Each row gives one of 10 crystals of two elements, with the density of states near the Fermi level and mean nearest-neighbour distance calculated with OFR2 in VASP.

| crystal | structure | DOS within 0.2 eV of the Fermi level (states/eV per atom) | mean nearest-neighbour distance (Å) |
|---|---|---|---|
| FeNi | P4/mmm | 0.59 | 2.475 |
| YTe | WC type | 1.35 | 3.084 |
| WAs2 | Cmc2_1 | 0.20 | 2.466 |
| ZrTe | NiAs type | 0.39 | 2.909 |
| CoSi | Pnma | 0.54 | 2.260 |
| HfTe | WC type | 0.12 | 2.875 |
| Ti3Au | Pm-3n | 0.93 | 2.603 |
| TiAl3 | Cu3Au type | 0.58 | 2.788 |
| CuPt | P4/mmm | 1.00 | 2.628 |
| Ni3Si | Cu3Au type | 0.56 | 2.446 |

The mean nearest-neighbour distance ranges from 2.260 Å for CoSi to 3.084 Å for YTe. Across these crystals, the mean nearest-neighbour distance gives no clear guide to the density of states near the Fermi level.